## Calculated values of volume per atom and basal-plane product of resistivity and mean free path: crystals of two elements

The table lists the volume per atom and basal-plane product of resistivity and mean free path of 9 crystals of two elements, calculated with r2SCAN+D3(BJ) in the unnamed plane-wave code.

<table>
<tr><th>crystal</th><th>volume per atom (Å³)</th><th>basal-plane product of resistivity and mean free path (×10⁻¹⁶ Ω m²)</th></tr>
<tr><td>IrO2 (rutile)</td><td>10.5</td><td>10.63</td></tr>
<tr><td>V2Ga (I4/mmm)</td><td>13.4</td><td>7.34</td></tr>
<tr><td>ScC2 (P6/mmm)</td><td>8.2</td><td>8.03</td></tr>
<tr><td>ScB2 (P6/mmm)</td><td>9.9</td><td>9.87</td></tr>
<tr><td>ScP2 (P6/mmm)</td><td>16.2</td><td>6.09</td></tr>
<tr><td>V2Sn (I4/mmm)</td><td>15.4</td><td>12.80</td></tr>
<tr><td>V2In (I4/mmm)</td><td>15.6</td><td>8.71</td></tr>
<tr><td>AgAu3 (I4/mmm)</td><td>17.1</td><td>9.77</td></tr>
<tr><td>V2Al (I4/mmm)</td><td>13.8</td><td>7.60</td></tr>
</table>

The basal-plane product of resistivity and mean free path ranges from 6.09 ×10⁻¹⁶ Ω m² for ScP2 to 12.80 ×10⁻¹⁶ Ω m² for V2Sn. In this table there is no clear relation between the basal-plane product of resistivity and mean free path and the volume per atom.